# Crystals that contain selenium: band gap, volume per atom, effective hole mass and density

The table collects LDA results from CP2K 2026.2 for the band gap, volume per atom, effective hole mass and density of 13 crystals that contain selenium.

| crystal | band gap (eV) | volume per atom (Å³) | hole mass (mₑ) | density (g/cm³) |
|---|---|---|---|---|
| Cd4PbTe4Se (R3m) | 0.5 | 34.1 | 0.31 | 6.07 |
| CdSe (wurtzite) | 0.4 | 27.6 | 0.13 | 5.77 |
| MnBi2Te2Se2 (R-3m) | 0.4 | 27.2 | 0.21 | 7.72 |
| Cd3SeS2 (Imm2) | 0.6 | 25.4 | 0.20 | 5.24 |
| Mg3HgSe2S2 (P3m1) | 0.9 | 24.7 | 0.31 | 4.16 |
| MgAlGaSe4 (I-4) | 2.1 | 24.3 | 0.39 | 4.27 |
| Zn3Al3Sb2AsSe3 (Cm) | 0.5 | 24.1 | 0.20 | 4.79 |
| AlGaIn4Se3S3 (Cm) | 1.3 | 23.0 | 0.38 | 5.36 |
| GaInSeS2 (Cmc2_1) | 1.2 | 22.5 | 0.70 | 4.84 |
| ScBSe3 (R-3c) | 0.7 | 21.2 | 0.37 | 4.58 |
| Mo2TeSe3 (Cm) | 0.7 | 21.0 | 0.99 | 7.32 |
| MgCu2SiSe2S2 (Fmm2) | 1.1 | 19.5 | 0.42 | 4.27 |
| Mo3Se2S4 (P1) | 0.7 | 17.8 | 0.73 | 5.94 |

The volume per atom and the effective hole mass run in opposite directions, with a larger volume per atom generally going with a smaller effective hole mass. The tendency does not hold for Cd4PbTe4Se and Cd3SeS2. With a volume per atom of 34.1 Å³, Cd4PbTe4Se exceeds Cd3SeS2 (25.4 Å³) in this respect, but its effective hole mass of 0.31 mₑ is larger than that of Cd3SeS2, which is 0.20 mₑ. The effective hole mass separates ScBSe3 (0.37 mₑ) clearly from Mo2TeSe3 (0.99 mₑ), even though their values of volume per atom are nearly equal at 21.2 Å³ and 21.0 Å³.

The band gaps obtained with LDA usually fall short of measured values.